# Computed volume per atom, formation energy and minimum direct gap across crystals of three elements

We report the volume per atom, formation energy and minimum direct gap of 15 crystals of three elements, calculated at the PBE level with VASP 6.6.1.

| crystal | structure | volume per atom (Å³) | formation energy (eV/atom) | minimum direct gap (eV) |
|---|---|---|---|---|
| BNO4 | P3_121 | 7.82 | -0.55 | 5.1 |
| Li2AgF3 | C2/m | 11.15 | -2.22 | 2.2 |
| YAl3O6 | Pm | 11.23 | -3.02 | 3.7 |
| Y3Ga2N5 | R-3m | 12.79 | -0.93 | 0.9 |
| NbAlFe2 | Heusler | 12.89 | -0.41 | 0.3 |
| Zr3TiO8 | C222 | 13.86 | -3.34 | 2.9 |
| KPd2O3 | R-3m | 17.24 | -0.83 | 0.5 |
| Zr3Hf2S10 | C2/m | 19.91 | -1.27 | 0.7 |
| Al4As3P | Cm | 22.83 | -0.52 | 1.8 |
| Mg3AsP | Cmme | 22.87 | -0.48 | 0.7 |
| ScAsO4 | I-4 | 23.10 | -2.18 | 4.5 |
| CdPbS2 | R-3m | 23.78 | -0.51 | 1.1 |
| MgSnP2 | I-42d | 25.53 | -0.33 | 1.2 |
| GeSnSe2 | Cm | 25.96 | -0.32 | 0.2 |
| GaInTe3 | Cc | 35.32 | -0.30 | 0.9 |

GaInTe3 shows the highest formation energy in the table, at -0.30 eV/atom, while Zr3TiO8 shows the lowest, at -3.34 eV/atom. The formation energy and the volume per atom broadly rise together: where the formation energy is higher, the volume per atom is mostly larger.

The trend does not hold for NbAlFe2 and ScAsO4. Although NbAlFe2 has the higher formation energy (-0.41 eV/atom versus -2.18 eV/atom), its volume per atom of 12.89 Å³ is smaller than the 23.10 Å³ of ScAsO4. With almost equal formation energies of -2.22 eV/atom and -2.18 eV/atom, Li2AgF3 and ScAsO4 still differ clearly in volume per atom: 11.15 Å³ against 23.10 Å³. On average, the formation energy is -1.98 eV/atom for the 5 crystals that contain oxygen and -0.73 eV/atom for the others.